The table covers 8 point defects in crystals that contain phosphorus. Its columns give the defect formation energy, density of states near the Fermi level and outward shift of the neighbours, computed with PBEsol in VASP.

```
crystal    crystal structure                                                                        defect  defect formation energy (eV)  DOS within 0.4 eV of the Fermi level (states/eV per atom)  mean outward shift of neighbours (Å)
InBP2                    R3m                               B-on-P antisite (4-fold site), cell of 28 atoms                         0.926                                                       0.16                                -0.146
InP                rock salt                                            In-on-P antisite, cell of 32 atoms                         0.225                                                       0.38                                 0.179
TaNb3AsP3               Pmm2                           Nb vacancy (next to 4 As and 2 P), cell of 31 atoms                         3.928                                                       0.40                                -0.082
BaPtP                  P2_13                                                   P vacancy, cell of 23 atoms                         3.004                                                       0.41                                 0.359
MoP                 P6_3/mmc                              P-on-Mo antisite (site 2 of 2), cell of 32 atoms                         4.993                                                       0.43                                -0.006
NiMoP2                 P-3m1  P-on-Mo antisite, +0.8% biaxial strain in the (0001) plane, cell of 36 atoms                         2.834                                                       0.36                                -0.044
Mg3Sb2P4               P-43m                                    Sb vacancy (site 2 of 2), cell of 35 atoms                         0.298                                                       0.19                                 0.223
In3AsPN                 P3m1                                                   N vacancy, cell of 23 atoms                         0.084                                                       0.20                                -0.011
```

On the whole, a crystal with a higher density of states near the Fermi level also has a higher defect formation energy. This is a tendency, not a law. The In-on-P antisite in InP is an exception. Its density of states near the Fermi level is higher than that of the B-on-P antisite in InBP2 (0.38 states/eV per atom against 0.16 states/eV per atom). Yet its defect formation energy is lower: 0.225 eV against 0.926 eV.

The defects are neutral. Their energies are for atoms exchanged with the pure elements.